Progress table: minimum direct gaps of crystals of three elements

I have now computed minimum direct gaps for 11 crystals of three elements with LDA, running GPAW, and the results are collected in the following table. Before these calculations, the structures had been relaxed with HSE06. The mean atomic mass column is taken from the formulas and not from any of the runs.

\begin{tabular}{lrrr}
\hline
crystal & structure & minimum direct gap (eV) & mean atomic mass (u) \\
\hline
CdPb5S6 & C2/m & 0.780 & 111.7 \\
CsIBr2 & R-3m & 2.141 & 104.9 \\
Ba2SrS3 & Immm & 2.183 & 76.4 \\
BaMoO4 & I4\_1/a & 4.080 & 49.5 \\
Ga3PN2 & Cmc2\_1 & 1.851 & 44.7 \\
BaMgF4 & Cmc2\_1 & 6.748 & 39.6 \\
AlCuS2 & R-3m & 2.558 & 38.7 \\
BaSiF6 & R-3m & 7.339 & 34.9 \\
AgBF4 & Cmcm & 2.947 & 32.4 \\
NaBF4 & Cmcm & 7.800 & 18.3 \\
MgCN2 & R-3m & 4.334 & 16.1 \\
\hline
\end{tabular}

The minimum direct gap ranges from 0.780 eV for CdPb5S6 to 7.800 eV for NaBF4. I see a general tendency for a larger minimum direct gap to go with a lower mean atomic mass. The trend fails for BaMgF4 and AgBF4. BaMgF4 leads in minimum direct gap, 6.748 eV to 2.947 eV, and yet its mean atomic mass of 39.6 u is higher than the 32.4 u of AgBF4. Averaged over the 4 crystals that contain fluorine, the minimum direct gap is 6.208 eV. For the rest it is 2.561 eV.